Crystals of the ReO3 type compared by Debye temperature, bulk modulus and lattice parameter a

The table below lists the Debye temperature, bulk modulus and lattice parameter a of 7 crystals of the ReO3 type, as calculated with PET-OMAD-S in UPET. The mean atomic mass needs no calculation of this kind, since it follows from the formula alone.

```
crystal  mean atomic mass (u)  elastic Debye temperature (K)  bulk modulus (GPa)  a (Å)
AlF3                       21                          730.6              126.54   3.61
MoO3                       36                          711.1              216.57   3.79
ReO3                       59                          595.3              246.62   3.75
WO3                        58                          584.9              233.97   3.81
OsO3                       60                          583.4              228.44   3.73
ScF3                       25                          527.5               93.12   4.02
WS3                        70                          328.5              101.27   4.64
```

The Debye temperature ranges from 328.5 K for WS3 to 730.6 K for AlF3. There is a tendency for Debye temperature and lattice parameter a to run in opposite directions: a higher Debye temperature generally comes with a smaller lattice parameter a. Not every pair fits, however. For MoO3 and OsO3 the Debye temperature is 711.1 K and 583.4 K, and the lattice parameter a is 3.79 Å and 3.73 Å, so the higher Debye temperature here goes with the larger lattice parameter a.